# Formation energy and longitudinal speed of sound of crystals that contain cobalt

The table below gives formation energy and longitudinal speed of sound for 17 crystals that contain cobalt. All values were obtained from r2SCAN calculations carried out in VASP.

```
crystal                formation energy (eV/atom)  longitudinal speed of sound (km/s)
Co3IrSi4 (R3)                               -0.51                                6.69
Ga4CoIr3 (Im-3m)                            -0.39                                4.76
ZrCo2Si2 (I4/mmm)                           -0.77                                7.43
FeCoRuGe (F-43m)                            -0.21                                5.91
MnCo (CsCl type)                            -0.15                                6.54
GaFeCo2 (Heusler)                           -0.28                                6.20
Al4GaCo5 (P4/mmm)                           -0.50                                7.33
CoSiGe (P4/nmm)                             -0.20                                5.90
CoSi2 (fluorite)                            -0.42                                7.70
Co3PdSi4 (R3)                               -0.39                                6.96
NbCoSi (half-Heusler)                       -0.64                                7.31
Al2Co (antifluorite)                        -0.22                                6.88
Nb4Co4Si3Ge (P-43m)                         -0.61                                7.09
CoSi (C2/m)                                 -0.41                                7.56
CoSiGe (P4/mmm)                             -0.21                                6.08
GaCo (CsCl type)                            -0.20                                5.80
Co2IrSn3 (Cmmm)                             -0.06                                5.03
```

Crystals with a higher longitudinal speed of sound tend to have a lower formation energy, although the trend is not strict. Compared with Ga4CoIr3, MnCo has a higher longitudinal speed of sound (6.54 km/s versus 4.76 km/s) but a formation energy that is higher (-0.15 eV/atom versus -0.39 eV/atom), contrary to the general tendency.

Of all entries, CoSi2 shows the highest longitudinal speed of sound and Ga4CoIr3 the lowest, at 7.70 km/s and 4.76 km/s respectively. A mean longitudinal speed of sound of 5.49 km/s is found for the 3 crystals that contain iridium, compared with 6.76 km/s for the rest.